**Data for crystals of space group P4mm: degree of spin polarisation near the Fermi level, net spin moment per atom and density**

The table lists the degree of spin polarisation near the Fermi level, net spin moment per atom and density of 8 crystals of space group P4mm, calculated with PBE in Quantum ESPRESSO.

| crystal | degree of spin polarisation (%) | net moment per atom (μB) | density (g/cm³) |
|---|---|---|---|
| Mn2Al2GaSi | 2.84 | 0.630 | 4.995 |
| MnGaNiAg | 31.03 | 0.822 | 8.500 |
| Mn2PdPt | 38.60 | 1.638 | 11.842 |
| Al2CoNi2Pt | 43.68 | 0.261 | 9.464 |
| AlCoCuPt | 49.75 | 0.309 | 11.055 |
| MnFeCoPt | 55.89 | 2.230 | 11.398 |
| MnCoNi3Pt3 | 59.32 | 1.064 | 13.823 |
| Ni2PdPt | 62.87 | 0.491 | 13.076 |

Crystals with a higher degree of spin polarisation near the Fermi level tend to have a higher density. The trend does not hold for AlCoCuPt relative to Mn2PdPt: degree of spin polarisation near the Fermi level 49.75 % against 38.60 %, density 11.055 g/cm³ against 11.842 g/cm³. The crystal with the higher degree of spin polarisation near the Fermi level thus has the lower density.

The density is highest for MnCoNi3Pt3 and lowest for Mn2Al2GaSi, at 13.823 g/cm³ and 4.995 g/cm³ respectively. The 3 crystals that contain aluminium have a mean density of 8.505 g/cm³, the remaining ones 11.728 g/cm³.